**Calculated minimum direct gap, Young's modulus and elastic constant C12 for crystals that contain arsenic**

The table lists the minimum direct gap, Young's modulus and elastic constant C12 of 10 crystals that contain arsenic, calculated with r2SCAN in GPAW.

```
crystal              minimum direct gap (eV)  Young's modulus (GPa)  C12 (GPa)
AlGa5As6 (P3m1)                        1.103                  116.2         44
Al3CuAs2Se2 (P-4m2)                    1.397                   94.3         32
Ga5BAs6 (P3m1)                         0.194                  123.3         49
Ca3AsI3 (Pm-3m)                        1.676                   52.5         11
Al3Ga3As5P (P3m1)                      1.532                  117.7         47
Cs2AgAsBr6 (Fm-3m)                     2.110                   31.3         18
Ga2CdSnAs4 (I-42m)                     0.234                   87.7         48
Ca3AsCl3 (Pm-3m)                       2.202                   69.2         13
Al3In3As5P (P3m1)                      1.004                   92.7         43
AlIn2As3 (I-4m2)                       0.800                   85.8         27
```

With 2.202 eV, Ca3AsCl3 shows the largest minimum direct gap of the crystals listed, whereas Ga5BAs6 shows the smallest minimum direct gap, 0.194 eV. In most cases, the minimum direct gap is smaller where the elastic constant C12 is higher. The tendency does not hold for Al3Ga3As5P relative to AlIn2As3: with 47 GPa against 27 GPa, Al3Ga3As5P has the higher elastic constant C12, but its minimum direct gap of 1.532 eV is larger than that of AlIn2As3, 0.800 eV. These calculations do not settle whether all the crystals considered can be made, and several exist only on paper.